**Table of band gap, volume per atom and density for crystals that contain oxygen**

For 6 crystals that contain oxygen, the table gives the band gap, volume per atom and density as calculated with ωB97X in VASP.

| crystal | band gap (eV) | volume per atom (Å³) | density (g/cm³) |
|---|---|---|---|
| Li2O (rutile) | 10.029 | 9.50 | 1.741 |
| Na2O (rutile) | 7.010 | 16.69 | 2.055 |
| KInO2 (R-3m) | 6.668 | 16.90 | 4.568 |
| InAgO2 (R-3m) | 6.489 | 15.00 | 7.050 |
| K2O (rutile) | 6.204 | 25.92 | 2.011 |
| Rb2O (rutile) | 5.542 | 30.28 | 3.417 |

In most cases, a crystal with a larger volume per atom has a smaller band gap. Compare Na2O with InAgO2. The volume per atom of Na2O is larger (16.69 Å³ against 15.00 Å³), while its band gap is larger (7.010 eV against 6.489 eV). The volume per atom ranges from 9.50 Å³ for Li2O to 30.28 Å³ for Rb2O.